Crystals of space group Pbam and their computed maximum atomic spin moments

Using VASP with r2SCAN, the maximum atomic spin moments were calculated for 10 crystals of space group Pbam, and the table below presents them side by side. Before these calculations, the crystal structures had been relaxed with a different method, namely PBE+U. The mean atomic mass requires no calculation of the crystal at all, since it follows from the formula.

| crystal | max. spin moment of an atom (μB) | mean atomic mass (u) |
|---|---|---|
| V2Rh4O9 | 2.02 | 43.8 |
| Ga2Ni2Sb2O9 | 1.36 | 43.0 |
| Cr2Al2Bi2O9 | 2.83 | 48.0 |
| MnHg2F4 | 4.59 | 76.0 |
| Al2Fe2As2O9 | 4.13 | 30.6 |
| In2Co2Bi2O9 | 0.00 | 60.6 |
| Lu2Mn2Ga2O9 | 3.69 | 49.6 |
| Y2Cr2Al2O9 | 2.82 | 32.0 |
| V2Ga4O9 | 1.86 | 35.0 |
| Ga2Fe2Sb2O9 | 4.14 | 42.6 |

Of all the crystals in the table, MnHg2F4 has the largest maximum atomic spin moment, at 4.59 μB, whereas In2Co2Bi2O9 has the smallest maximum atomic spin moment, at 0.00 μB. In this table, the maximum atomic spin moment and the mean atomic mass show no clear relation to each other.